The change in volume per atom and distance to the site's neighbours of point defects in crystals that contain tantalum from calculation

The table lists the change in volume per atom and distance to the site's neighbours of 15 point defects in crystals that contain tantalum, calculated with MACE-MPA-0 in MACE.

| crystal | crystal structure | defect | change in volume (%) | mean distance to neighbours (Å) |
|---|---|---|---|---|
| TaAu3Te2S2 | Cmm2 | Br-doped, −0.8% biaxial strain in the (010) plane, cell of 32 atoms | 3.4 | 3.003 |
| Ta3SbO10 | Pm | W-doped, cell of 28 atoms | 2.9 | 1.885 |
| KLaTa2O6 | Fm-3m | 16.7% F | 2.9 | 2.184 |
| Ta2O5 | Cmmm | 5% N, +0.8% biaxial strain in the (001) plane | 0.3 | 1.880 |
| TaSbO5 | Amm2 | W-doped, cell of 28 atoms | 0.2 | 1.965 |
| TaAlRu2 | P4/mmm | Nb-doped, cell of 32 atoms | 0.1 | 2.705 |
| TaNbC2 | P-6m2 | 6.25% O | -0.2 | 2.218 |
| TaGe2 | P6_222 | 5.56% Zn | -0.2 | 2.785 |
| Hf3TaC4 | P4/mmm | Mn-doped, cell of 32 atoms | -0.2 | 2.288 |
| TaNbAl12Mo2 | Pmmm | 4.17% Ni | -0.3 | 2.746 |
| HfTaC2 | R-3m | 7.14% N | -0.4 | 2.294 |
| CaTa2PbO6 | I-42m | 16.7% N | -0.4 | 1.981 |
| TaVO5 | P4/nmm | Ge-doped, cell of 28 atoms | -0.6 | 1.759 |
| Ta2Si3C5 | I-4m2 | 20% N | -1.4 | 1.974 |
| ZrTaB4 | P6/mmm | Mo-doped, cell of 24 atoms | -1.6 | 2.514 |

The largest change in volume per atom in the table was found for Br-doped TaAu3Te2S2, at 3.4 %, and the smallest for Mo-doped ZrTaB4, at -1.6 %. The distance to the site's neighbours and the change in volume per atom did not follow each other in any evident way. The change in volume per atom of KLaTa2O6 with 16.7% F (2.9 %) and that of TaNbC2 with 6.25% O (-0.2 %) differed clearly, although their distance to the site's neighbours was nearly the same, at 2.184 Å and 2.218 Å.